Density of states near the Fermi level and mean nearest-neighbour distance for a set of crystals that contain tungsten

The density of states near the Fermi level and mean nearest-neighbour distance in this table were calculated for 17 crystals that contain tungsten with r2SCAN. The calculations were run in VASP 6.6.1. The mean atomic mass follows from the formula, so it is not a calculated result.

| crystal | structure | mean atomic mass (u) | DOS within 0.2 eV of the Fermi level (states/eV per atom) | mean nearest-neighbour distance (Å) |
|---|---|---|---|---|
| WO | Pm-3m | 100 | 0.790 | 2.0638 |
| Ta2PtW | P4/mmm | 185 | 0.757 | 2.7923 |
| CuIrW2 | Pmm2 | 156 | 0.612 | 2.6960 |
| TaRh6W | P4/mmm | 123 | 0.572 | 2.7053 |
| HfNbW2Mo4 | P4/mmm | 128 | 0.561 | 2.7682 |
| WC | rock salt | 98 | 0.515 | 2.1857 |
| TiWN2 | R-3m | 65 | 0.504 | 2.1228 |
| TaW2N3 | R32 | 98 | 0.449 | 2.2023 |
| TaW2Si3 | Cm | 105 | 0.439 | 2.5386 |
| TaW6 | Fmmm | 183 | 0.359 | 2.7411 |
| Ba2PdWO6 | Fm-3m | 66 | 0.323 | 2.1541 |
| HfTi2WC4 | C2/m | 63 | 0.284 | 2.1762 |
| NbW2Si5Sn | Cm | 80 | 0.277 | 2.6292 |
| NbW2Si4Ge2 | C2/m | 80 | 0.268 | 2.6253 |
| Nb2W3C2N3 | P-6m2 | 80 | 0.233 | 2.1827 |
| Ta2WCN2 | P-6m2 | 98 | 0.228 | 2.1879 |
| WMoSbP3 | Cm | 82 | 0.160 | 2.3832 |

Where the mean atomic mass is higher, the mean nearest-neighbour distance is mostly larger as well. For WO (mean atomic mass 100 u, mean nearest-neighbour distance 2.0638 Å) and NbW2Si5Sn (mean atomic mass 80 u, mean nearest-neighbour distance 2.6292 Å), the tendency fails: the higher mean atomic mass belongs to WO, yet its mean nearest-neighbour distance is smaller. Of all entries, WO has the smallest mean nearest-neighbour distance at 2.0638 Å, and Ta2PtW the largest at 2.7923 Å.